### Computed band gaps for crystals of space group P3m1

I computed the band gaps of 8 crystals of space group P3m1 at the PBEsol level with FLEUR, and the table below summarizes the values. I took the geometries from a prior relaxation with PBE. Unlike the other columns, the mean atomic mass was not calculated but obtained from the formula.

| crystal | mean atomic mass (u) | band gap (eV) |
|---|---|---|
| MgCdS2 | 50 | 1.78 |
| Zr3Si5C8 | 32 | 0.76 |
| Zn2CdTe3 | 104 | 0.61 |
| ZnPbTeSe | 120 | 0.59 |
| SiGe2Pb | 95 | 0.00 |
| Al2PN | 25 | 0.00 |
| Ga3SbAs2 | 80 | 0.00 |
| ZnHg2Te2S | 126 | 0.00 |

Within this set, the mean atomic mass and the band gap vary without any evident connection.